For 7 crystals that contain molybdenum I calculated the mean nearest-neighbour distance, density and formation energy with r2SCAN+rVV10, running the calculations in the unnamed code. The results are in the table that follows. I did not calculate the mean atomic mass. It comes directly from the chemical formula.

| crystal | structure | mean nearest-neighbour distance (Å) | mean atomic mass (u) | density (g/cm³) | formation energy (eV/atom) |
|---|---|---|---|---|---|
| ZrMoS4 | P-6m2 | 2.492 | 52.57 | 4.32 | -1.27 |
| MoSeS | Cm | 2.442 | 68.99 | 5.90 | -0.91 |
| Ni2Mo | Immm | 2.516 | 71.11 | 9.91 | -0.04 |
| AlRh2Mo | P4/mmm | 2.597 | 82.19 | 9.93 | -0.65 |
| ZrMoSe4 | P-6m2 | 2.617 | 83.84 | 6.06 | -1.00 |
| Mo2Te3Se | P3m1 | 2.661 | 108.95 | 7.44 | -0.40 |
| ZrMoTe4 | P-6m2 | 2.819 | 116.26 | 6.83 | -0.56 |

Of all the crystals here, Ni2Mo has the highest formation energy (-0.04 eV/atom), while ZrMoS4 has the lowest (-1.27 eV/atom). As a tendency, the density and the formation energy rise together in this table. The tendency does not hold for AlRh2Mo and Mo2Te3Se. The density of AlRh2Mo is 9.93 g/cm³ and that of Mo2Te3Se is 7.44 g/cm³, but the formation energy of AlRh2Mo, -0.65 eV/atom, is lower than the -0.40 eV/atom of Mo2Te3Se. The density of Ni2Mo (9.91 g/cm³) is close to that of AlRh2Mo (9.93 g/cm³). Their formation energies, however, differ clearly, at -0.04 eV/atom and -0.65 eV/atom.